The table lists elastic constant C12, longitudinal speed of sound and Debye temperature for 12 crystals of space group P3m1, all calculated at the PBEsol level with VASP 6.6.1.

\begin{tabular}{lrrr}
\hline
crystal & C12 (GPa) & longitudinal speed of sound (km/s) & elastic Debye temperature (K) \\
\hline
HfNbCN & 173.89 & 6.9 & 577 \\
TaVMoP3 & 109.39 & 6.9 & 553 \\
GaCuAg & 103.52 & 4.1 & 241 \\
Ga2PN & 79.80 & 6.2 & 451 \\
TiAl3Cu & 77.99 & 6.5 & 465 \\
CuInS2 & 74.70 & 4.5 & 228 \\
Al3Ga3AsP5 & 55.28 & 6.4 & 440 \\
Al4As3P & 53.06 & 6.2 & 402 \\
ZnHg2S3 & 47.28 & 3.7 & 198 \\
CdSnPbSe3 & 43.25 & 3.6 & 206 \\
GaB2Sb3 & 38.17 & 4.8 & 328 \\
Ca2SbCl & 20.48 & 3.8 & 185 \\
\hline
\end{tabular}

- Of all entries, HfNbCN has the highest elastic constant C12 (173.89 GPa) and Ca2SbCl the lowest (20.48 GPa).
- Crystals with a higher Debye temperature mostly have a higher elastic constant C12 as well, though not in every case.
- Al3Ga3AsP5 and GaCuAg go against this: Al3Ga3AsP5 has the higher Debye temperature (440 K against 241 K), yet its elastic constant C12 is lower, 55.28 GPa against 103.52 GPa.